Films that contain zirconium: surface energy and electron affinity

All values in this table were calculated with PBEsol, using VASP. It covers the surface energy and electron affinity of 11 films that contain zirconium.

| crystal | crystal structure | film | surface energy (J/m²) | electron affinity (eV) |
|---|---|---|---|---|
| BaZrS3(100) | Pnma | 14.2 Å | 0.577 | 4.79 |
| ZrGeO4(010) | P2_1/c | 7.0 Å | 1.143 | 4.66 |
| ZrSi3O8(010) | Cmmm | 9.5 Å | 1.160 | 4.45 |
| ZrS2(001) | P2_1/c | 9.3 Å | 0.914 | 4.34 |
| ZrO2(010) | Pca2_1 | 5.1 Å | 1.612 | 3.93 |
| ZrSe2(100) | Pca2_1 | 13.3 Å | 0.855 | 3.31 |
| BaSrZrTiO6(100) | I-4 | 8.6 Å | 1.145 | 3.15 |
| ZrHfO4(100) | I-4m2 | 6.0 Å | 1.058 | 2.89 |
| ZrSiC2(11-20) | P6_3mc | 6.7 Å | 1.524 | 2.81 |
| SrZrO2(11-20) | R3m | 5.5 Å | 0.523 | 2.66 |
| Ba2ZrO4(100) | I4/mmm | 10.4 Å | 0.909 | 1.11 |

The electron affinity ranged from 1.11 eV for Ba2ZrO4(100) to 4.79 eV for BaZrS3(100). The surface energy did not follow the electron affinity in any evident way.